# Mean nearest-neighbour distance and formation energy of crystals that contain palladium

Each of the 16 crystals that contain palladium in this table has its mean nearest-neighbour distance and formation energy given, calculated with PET-OMat-S in UPET.

```
crystal             mean nearest-neighbour distance (Å)  formation energy (eV/atom)
PdMoS4 (Imma)                                    2.4119                     -0.2988
PdPtSi (Amm2)                                    2.4547                     -0.6696
Pd6Si2Ge (P-62m)                                 2.4903                     -0.6161
Co2NiPd (Pmm2)                                   2.5098                      0.0658
CoPdSbAs (Pmm2)                                  2.5164                     -0.2337
Pd2Sb2PBr (P2_1)                                 2.5664                     -0.2971
HfPdSi (Pnma)                                    2.5783                     -0.9363
Al3CuPd3Pt (P4mm)                                2.6210                     -0.7529
Ni2PdPt (I-4m2)                                  2.6336                     -0.0280
CuAuPd (P2/m)                                    2.6341                     -0.0790
CoAgPdPt (Pmmm)                                  2.7319                      0.1150
ZrHfPd2Sn2 (P-4m2)                               2.7561                     -0.7565
Au3Pd3Sn2 (R-3m)                                 2.7803                     -0.2642
Pd5Pt3 (I4/mmm)                                  2.7887                     -0.0449
Sr2AlPd2 (Fdd2)                                  2.8138                     -0.6742
Mg6AuPd (P4/mmm)                                 2.9757                     -0.3474
```

In this table the formation energy and the mean nearest-neighbour distance show no clear relation.

A calculation of this kind does not settle whether each crystal can be made. Several may exist only on paper.